**Calculated density of states near the Fermi level and work function of films with (10-10) faces**

This page collects density of states near the Fermi level and work function for 7 films with (10-10) faces. All values come from RPBE calculations in SIESTA. A relaxation with PBEsol provides the crystal structures for these calculations.

| crystal | crystal structure | film | DOS within 0.2 eV of the Fermi level (states/eV per atom) | work function (eV) |
|---|---|---|---|---|
| Ta6Nb3C2N7(10-10) | – | 14 Å, C at the surface | 0.3 | 4.3 |
| Ta6Nb3P2N7(10-10) | – | 14 Å, P at the surface | 0.3 | 4.8 |
| Ta2NbN3(10-10) | – | 14 Å, N at the surface | 0.4 | 4.3 |
| HfTiN2(10-10) | P-3m1 | 10.5 Å | 0.4 | 3.5 |
| Li5Mg(10-10) | P-62m | 4.6 Å | 0.5 | 2.4 |
| CoCuSn2(10-10) | P-3m1 | 6.9 Å | 0.7 | 3.9 |
| NaLi6Sc(10-10) | R-3m | 5.8 Å | 0.9 | 2.1 |

For work function, the values run between 2.1 eV for NaLi6Sc(10-10) and 4.8 eV for Ta6Nb3P2N7(10-10). Crystals with a higher density of states near the Fermi level mostly have a smaller work function. One departure is seen for CoCuSn2(10-10), whose density of states near the Fermi level of 0.7 states/eV per atom is higher than the 0.4 states/eV per atom of HfTiN2(10-10), while its work function of 3.9 eV is larger than the 3.5 eV of HfTiN2(10-10).